Calculated density, shear modulus, mean nearest-neighbour distance and formation energy of crystals that contain caesium

The table lists the density, shear modulus, mean nearest-neighbour distance and formation energy of 9 crystals that contain caesium, calculated with PET-MAD-S 1.6 in UPET 0.3.1.

| crystal | density (g/cm³) | shear modulus (GPa) | mean nearest-neighbour distance (Å) | formation energy (eV/atom) |
|---|---|---|---|---|
| CsKPt4Se6 (R3m) | 7.2 | 13.63 | 2.633 | -0.762 |
| CsKSe3 (Cmc2_1) | 3.9 | 9.01 | 2.817 | -0.987 |
| CsPbI3 (Pnma) | 5.2 | 6.67 | 3.337 | -1.363 |
| Cs2CaZnBr6 (Fm-3m) | 4.3 | 13.37 | 2.899 | -1.951 |
| Cs5ICl4 (P4/mmm) | 3.5 | 6.36 | 3.529 | -2.091 |
| Cs2CdHgF6 (Fm-3m) | 6.2 | 20.37 | 2.428 | -2.489 |
| Cs2ClF (R-3m) | 3.9 | 8.85 | 3.159 | -2.547 |
| CsRbInAgF6 (F-43m) | 5.1 | 14.60 | 2.335 | -2.643 |
| CsRbNaScF6 (P4_2/mmc) | 4.1 | 23.32 | 2.261 | -3.617 |

Ranking the crystals by mean nearest-neighbour distance and by shear modulus gives broadly opposite orders, with a larger mean nearest-neighbour distance usually meaning a lower shear modulus. Counter to this tendency, the shear modulus of Cs2CaZnBr6 (13.37 GPa) is higher than that of CsKSe3 (9.01 GPa), even though the mean nearest-neighbour distance of Cs2CaZnBr6 is larger (2.899 Å vs 2.817 Å). Calculations of this kind do not show whether all of these crystals can be made, and some of them exist only on paper.